Calculated elastic constant C12, lattice parameter a, longitudinal speed of sound and shear modulus for crystals of the Cu3Au type that contain aluminium

So what we're looking at is elastic constant C12, lattice parameter a, longitudinal speed of sound and shear modulus for 8 crystals of the Cu3Au type that contain aluminium, all calculated with MACE-MPA-0 in MACE 0.3.16.

```
crystal  C12 (GPa)  a (Å)  longitudinal speed of sound (km/s)  shear modulus (GPa)
La3Al         23.3  4.982                               3.379                   24
Zr3Al         97.7  4.379                               5.472                   49
YAl3          40.8  4.266                               6.519                   60
HfAl3         83.2  4.073                               5.702                   68
TiAl3         82.8  3.960                               7.679                   66
AlPd3        127.5  3.919                               4.825                   56
AlCu3        121.3  3.681                               5.190                   47
AlNi3        136.8  3.561                               5.910                   75
```

Among these crystals, TiAl3 has the highest longitudinal speed of sound, 7.679 km/s, while La3Al has the lowest, 3.379 km/s. Now compare shear modulus with longitudinal speed of sound: crystals with a higher shear modulus mostly have a higher longitudinal speed of sound too. If you compare HfAl3 with YAl3, it goes against the trend. HfAl3 has the higher shear modulus (68 GPa against 60 GPa), and still its longitudinal speed of sound (5.702 km/s) is lower than that of YAl3 (6.519 km/s).